## Point defects in crystals that contain cadmium: maximum atomic spin moment and maximum gap near the Fermi level

All values below are calculated results, not measurements: maximum atomic spin moment and maximum gap near the Fermi level of 9 point defects in crystals that contain cadmium, obtained with r2SCAN using the unnamed plane-wave code. All calculations use structures relaxed previously with PBE.

```
crystal,crystal structure,defect,max. spin moment of an atom (μB),max. gap near the Fermi level (eV)
Zn5CdO6,P3m1,"Cu-doped, cell of 36 atoms",0.632,0.3
ZnCdO2,Pmm2,"Zn vacancy, +1% biaxial strain in the (100) plane, cell of 31 atoms",0.240,0.6
Cd2SnO4,Pbam,"Cu-doped, cell of 28 atoms",0.651,0.6
Zn3CdO4,Cm,"Cd vacancy (site 2 of 2), cell of 31 atoms",0.406,0.8
MnCd2S3,P3m1,"P-doped, cell of 24 atoms",4.212,1.0
Li2Mn3CdO8,R-3m,"Li vacancy, cell of 27 atoms",2.585,1.6
CdSO4,Pmn2_1,"Cu-doped, cell of 24 atoms",0.703,2.2
NbVZnCdO7,P1,"Bi-doped, cell of 44 atoms",0.390,2.6
CdSnF6,R-3,"Ga-doped, +3% biaxial strain in the (0001) plane, cell of 32 atoms",0.145,4.5
```

Maximum atomic spin moment ranges from 0.145 μB for Ga-doped CdSnF6 to 4.212 μB for P-doped MnCd2S3. Sorted by maximum atomic spin moment, the maximum gap near the Fermi level values are scattered without a clear pattern. Mean maximum atomic spin moment: 0.417 μB for the 4 crystals that contain zinc, 1.659 μB for the remaining ones.